Calculated longitudinal speed of sound, Debye temperature and density of crystals that contain selenium

Below are the longitudinal speed of sound, Debye temperature and density for 7 crystals that contain selenium. I obtained every value from PBE calculations run in VASP 6.6.1.

| crystal | longitudinal speed of sound (km/s) | elastic Debye temperature (K) | density (g/cm³) |
|---|---|---|---|
| MgZnSe2 (Pmc2_1) | 4.344 | 250.7 | 4.07 |
| ZnCdSeS (Pmm2) | 4.164 | 241.8 | 4.85 |
| Cd4Se3S (Pm-3m) | 3.979 | 248.4 | 6.49 |
| Zn2CdSe3 (P3m1) | 3.916 | 229.4 | 5.18 |
| Zn3CdTe2Se2 (Cmm2) | 3.740 | 217.6 | 5.35 |
| GePb3Se4 (Pm-3m) | 3.440 | 214.1 | 7.36 |
| ZnHgSe2 (P3m1) | 3.303 | 183.8 | 6.49 |

I find the highest density for GePb3Se4, at 7.36 g/cm³, and the lowest density for MgZnSe2, at 4.07 g/cm³. I see a general tendency for a higher density to go with a lower longitudinal speed of sound. I note an exception in Cd4Se3S compared with Zn3CdTe2Se2: its density is higher (6.49 g/cm³ versus 5.35 g/cm³), while its longitudinal speed of sound is higher (3.979 km/s versus 3.740 km/s).